### Films that contain titanium: mean nearest-neighbour distance and surface energy

I computed mean nearest-neighbour distance and surface energy for 11 films that contain titanium with PET-OMat-S, using UPET 0.3.1. The results are in the table.

```
crystal          crystal structure    film  mean nearest-neighbour distance (Å)  surface energy (J/m²)
Ti3Ta2NbC6(100)               C2/m   9.3 Å                               2.1337                  3.296
TiMo8(110)                  I4/mmm  13.3 Å                               2.6736                  2.801
ZrTiN2(010)                   C2/m   4.7 Å                               2.1262                  2.488
TiCu(001)                   P4/nmm  11.9 Å                               2.5859                  2.377
Ti2Pd(100)                  I4/mmm   4.6 Å                               2.6960                  2.017
TiSi(010)                     Pnma   9.1 Å                               2.4717                  1.861
TiAlNi2(110)               Heusler   6.3 Å                               2.4701                  1.841
TiIrSi2(001)                P2_1/m   6.0 Å                               2.4033                  1.821
HfTi3(0001)               P6_3/mmc   4.7 Å                               2.7093                  1.530
TiGe2(100)                    Fddd   6.3 Å                               2.5736                  1.476
TiAlCu(11-20)                 P3m1   6.9 Å                               2.5765                  1.450
```

Sorting by surface energy gives no clear order in the mean nearest-neighbour distance. The mean nearest-neighbour distance is largest for HfTi3(0001), with 2.7093 Å, and smallest for ZrTiN2(010), with 2.1262 Å.